This table contains calculated values of density and maximum zone-centre phonon frequency without LO shift for 9 crystals of two elements. The calculations used PET-MAD-S 1.6 and were carried out in UPET 0.3.1. Mean atomic masses are obtained from the formulas, not from the calculations.

| crystal | structure | density (g/cm³) | mean atomic mass (u) | max. phonon at Γ, no LO shift (cm⁻¹) |
|---|---|---|---|---|
| BeO | zinc blende | 3.042 | 12.51 | 735.1 |
| Ag2O | Pn-3m | 7.118 | 77.25 | 541.7 |
| Ge11Pb | P3m1 | 5.676 | 83.84 | 279.9 |
| SrAl2 | cubic Laves | 3.326 | 47.19 | 265.8 |
| In6Se7 | P2_1/m | 6.039 | 95.52 | 222.2 |
| Ta3Pd2 | I4/mmm | 15.002 | 151.14 | 177.1 |
| TaAg2 | P6_422 | 12.680 | 132.23 | 177.1 |
| CdAu4 | R-3m | 16.414 | 180.06 | 142.9 |
| HgS | rock salt | 9.100 | 116.33 | 124.9 |

The data show a tendency for a higher density to go with a higher mean atomic mass. Ag2O and Ge11Pb deviate from this tendency. Ag2O has the higher density of the two (7.118 g/cm³ against 5.676 g/cm³), yet its mean atomic mass is lower than that of Ge11Pb (77.25 u against 83.84 u). Density is mean atomic mass divided by volume per atom. For Ge11Pb the volume per atom is 24.531 Å³, for Ag2O it is 18.021 Å³. The larger volume makes Ge11Pb the less dense of the two, even with its heavier atoms. The largest value of density is found for CdAu4, the smallest for BeO. The two values are 16.414 g/cm³ and 3.042 g/cm³.